Calculations with PBE in SIESTA 5.4.2 gave maximum atomic spin moment and maximum gap near the Fermi level for 9 point defects in crystals that contain oxygen. The table collects the results. Before these calculations, all structures were relaxed with PBEsol.

| crystal | crystal structure | defect | max. spin moment of an atom (μB) | max. gap near the Fermi level (eV) |
|---|---|---|---|---|
| Zr3HfO8 | Pmm2 | Bi-doped, cell of 24 atoms | 0.16 | 2.963 |
| AlBiO3 | R3c | Zn-doped, cell of 40 atoms | 0.09 | 2.839 |
| NaNbO3 | R-3 | Nb vacancy, cell of 39 atoms | 0.96 | 2.752 |
| AlGa2InO6 | R3 | Ga vacancy (site 1 of 2), cell of 39 atoms | 0.47 | 2.408 |
| LiTaO3 | R3c | 4.17% N | 0.75 | 2.087 |
| Li2TaNbO6 | R3 | Ta vacancy, cell of 39 atoms | 1.00 | 1.978 |
| LiNbO3 | R3c | Nb vacancy, cell of 39 atoms | 1.00 | 1.912 |
| NiO | R-3m | O vacancy, cell of 27 atoms | 1.32 | 0.520 |
| ScInCdO4 | R3m | far pair of N dopants, cell of 28 atoms | 0.59 | 0.347 |

At 1.32 μB, the O vacancy in NiO has the largest maximum atomic spin moment in the table. At the other end stands Zn-doped AlBiO3, with 0.09 μB. The maximum gap near the Fermi level and the maximum atomic spin moment tend to move in opposite directions in this table. The tendency fails for the Ta vacancy in Li2TaNbO6 and ScInCdO4 (far pair of N dopants). The maximum gap near the Fermi level is 1.978 eV for the Ta vacancy in Li2TaNbO6 and 0.347 eV for ScInCdO4 (far pair of N dopants). The maximum atomic spin moment is 1.00 μB for the Ta vacancy in Li2TaNbO6 and 0.59 μB for ScInCdO4 (far pair of N dopants), so that of the Ta vacancy in Li2TaNbO6 is larger. Split the table by whether the crystals contain niobium. The 3 that do have a mean maximum atomic spin moment of 0.99 μB. The others have a mean of 0.56 μB.